The longitudinal speeds of sound of 10 crystals of space group P3m1 that contain nitrogen were determined by MACE-MPA-0 calculations in MACE and are presented below. Unlike the other columns, the mean atomic mass is determined by the formula alone and not by the calculations.

| crystal | mean atomic mass (u) | longitudinal speed of sound (km/s) |
|---|---|---|
| Al2BN3 | 18 | 10.30 |
| ScAlN2 | 25 | 8.49 |
| Al2PN | 25 | 8.39 |
| Ti3Nb3C2N4 | 42 | 8.31 |
| HfV5CN5 | 43 | 7.58 |
| WMoN2 | 77 | 5.02 |
| Ga2PN | 46 | 4.93 |
| HfTiRuN3 | 62 | 4.90 |
| In2PN | 69 | 4.67 |
| Co2BrN | 53 | 3.81 |

Of all entries, Al2BN3 shows the highest longitudinal speed of sound, 10.30 km/s, whereas the longitudinal speed of sound of Co2BrN, 3.81 km/s, is the lowest. The data indicate an inverse tendency: where the mean atomic mass is higher, the longitudinal speed of sound is mostly lower. One departure from the trend concerns WMoN2 and Co2BrN: the mean atomic mass of WMoN2 is higher (77 u versus 53 u), yet its longitudinal speed of sound (5.02 km/s) is higher than that of Co2BrN (3.81 km/s).